Debye temperature, minimum optical phonon frequency and maximum zone-centre phonon frequency without LO shift of crystals of space group P4/mmm

Values of Debye temperature, minimum optical phonon frequency and maximum zone-centre phonon frequency without LO shift for 11 crystals of space group P4/mmm. They were calculated in UPET 0.3.1 with PET-OMat-S.

```
crystal     elastic Debye temperature (K)  min. optical phonon at Γ (cm⁻¹)  max. phonon at Γ, no LO shift (cm⁻¹)
HfWO4                               524.3                              123                                649.91
Ti4CN3                              890.2                              197                                626.31
LaEuTi2O6                           519.3                               39                                622.40
HfTiRu4Si4                          364.8                               51                                508.55
PrVSO2                              421.4                             -199                                490.67
LiAl3Ni12                           474.1                               87                                471.98
Ni3Pd                               407.1                              121                                269.67
TiTaMo2                             187.2                              111                                267.51
Co2RhW                              454.2                              100                                237.38
LaPd2As2                            219.5                               74                                200.78
InAuPd2                             251.5                               91                                170.21
```

Ti4CN3 has the highest Debye temperature in the table, 890.2 K. TiTaMo2 has the lowest Debye temperature, 187.2 K. A higher Debye temperature mostly goes with a higher maximum zone-centre phonon frequency without LO shift in this table. An example that breaks the trend is Co2RhW, whose Debye temperature of 454.2 K is higher than the 364.8 K of HfTiRu4Si4, but whose maximum zone-centre phonon frequency without LO shift of 237.38 cm⁻¹ is lower than the 508.55 cm⁻¹ of HfTiRu4Si4. Crystals that contain palladium number 3. On average their Debye temperature is 292.7 K. For the remaining crystals it is 479.4 K.

The phonon frequencies are listed below. A negative entry marks an imaginary frequency, which shows that this form of the structure is not stable.